**Change in volume per atom, distance to the site's neighbours and substitution energy for a set of silver-doped crystals that contain nitrogen**

Listed here are the change in volume per atom, distance to the site's neighbours and substitution energy of 10 silver-doped crystals that contain nitrogen, as obtained from PBEsol calculations run in the unnamed plane-wave code.

```
crystal  crystal structure                      defect  change in volume (%)  mean distance to neighbours (Å)  substitution energy (eV)
CuBC4N4              P-43m  Ag-doped, cell of 40 atoms                 4.172                           2.1698                      1.05
Si3N4               P6_3/m  Ag-doped, cell of 42 atoms                 2.735                           2.0244                     10.00
GaN            zinc blende  Ag-doped, cell of 32 atoms                 1.783                           2.1586                      5.66
Cu3N             ReO3 type  Ag-doped, cell of 32 atoms                 1.746                           2.0400                      0.78
ZnSiN2              Pna2_1  Ag-doped, cell of 32 atoms                 1.655                           2.2023                      3.53
ZnGeN2              Pna2_1  Ag-doped, cell of 32 atoms                 1.621                           2.2004                      3.55
WN                 WC type  Ag-doped, cell of 36 atoms                 1.093                           2.3397                      0.91
MgCN2                 R-3m  Ag-doped, cell of 64 atoms                 0.952                           2.3390                      5.20
HfN              rock salt  Ag-doped, cell of 54 atoms                 0.571                           2.3787                      4.96
InN               wurtzite  Ag-doped, cell of 36 atoms                 0.033                           2.2008                      4.25
```

The highest substitution energy in the table belongs to Ag-doped Si3N4, at 10.00 eV. The lowest belongs to Ag-doped Cu3N, at 0.78 eV. We see no clear connection between the distance to the site's neighbours and the substitution energy of these crystals. Defect energies are given for neutral defects, where atoms are taken from or given to the pure elements.